### Computed electron affinity, ionisation energy and minimum direct gap of some films with (11-20) faces

The table below lists the electron affinity, ionisation energy and minimum direct gap of 6 films with (11-20) faces, as calculated with WC in GPAW. All structures had first been relaxed with LDA, and the calculations were then done on them.

| crystal | crystal structure | film | electron affinity (eV) | ionisation energy (eV) | minimum direct gap (eV) |
|---|---|---|---|---|---|
| ZnSiAsP(11-20) | R3m | 7.7 Å | 4.68 | 5.2 | 0.85 |
| B3SbAsP(11-20) | P3m1 | 6.8 Å | 4.64 | 5.0 | 0.55 |
| AlInAsP(11-20) | R3m | 4.1 Å | 3.61 | 5.5 | 2.07 |
| Zn2TeSe(11-20) | P3m1 | 8.2 Å | 3.47 | 5.5 | 2.02 |
| Zn2AsBr(11-20) | R3m | 4.0 Å | 3.15 | 5.7 | 2.84 |
| Si2Ge3Sn(11-20) | P3m1 | 6.0 Å, H-capped | 3.08 | 4.6 | 1.48 |

As a rule, though not always, the crystals whose ionisation energy is higher are also those whose minimum direct gap is larger. An exception is ZnSiAsP(11-20): its ionisation energy is higher than that of Si2Ge3Sn(11-20) (5.2 eV against 4.6 eV), yet its minimum direct gap is smaller (0.85 eV against 1.48 eV). Looking down the column for ionisation energy, we find the highest value for Zn2AsBr(11-20) (5.7 eV) and the lowest for Si2Ge3Sn(11-20) (4.6 eV).